Young's modulus, Poisson's ratio and elastic constant C13 of crystals of four elements

For 10 crystals of four elements, the Young's modulus, Poisson's ratio and elastic constant C13 were calculated with MACE-MPA-0 using MACE, and the results are given below. The mean atomic mass listed in the table follows from the formula of each crystal rather than from the computed results.

```
crystal             Young's modulus (GPa)  Poisson's ratio  mean atomic mass (u)  C13 (GPa)
K2TaVO6 (P4/mmm)                      280             0.23                  40.6       80.7
PbSbPO6 (P312)                        133             0.29                  50.7       47.6
CsRbCl2O6 (R3m)                        17             0.29                  38.5       13.5
LiGaSeS (P3m1)                         66             0.30                  46.9       17.3
Sr2TiIrO6 (P4/mmm)                    195             0.31                  51.1      116.5
SrNbAsO6 (P312)                       105             0.31                  39.0       44.9
Zn2AlAgTe4 (I-42m)                     45             0.32                  97.0       34.7
LaSc2BiO6 (P-3m1)                     141             0.32                  53.4       95.9
SrTiRu2Si2 (P4mm)                      74             0.32                  65.6       48.7
La2AlRuO6 (R-3)                       146             0.36                  50.2      132.5
```

Of all entries, La2AlRuO6 has the highest elastic constant C13, at 132.5 GPa, and CsRbCl2O6 the lowest, at 13.5 GPa. Crystals with a higher Young's modulus tend to have a higher elastic constant C13 as well. An exception to this tendency is K2TaVO6: its Young's modulus is higher than that of La2AlRuO6 (280 GPa against 146 GPa), yet its elastic constant C13 is lower (80.7 GPa against 132.5 GPa). Of the crystals listed, 7 contain oxygen. Their mean elastic constant C13 is 75.9 GPa, against 33.6 GPa for the remaining entries.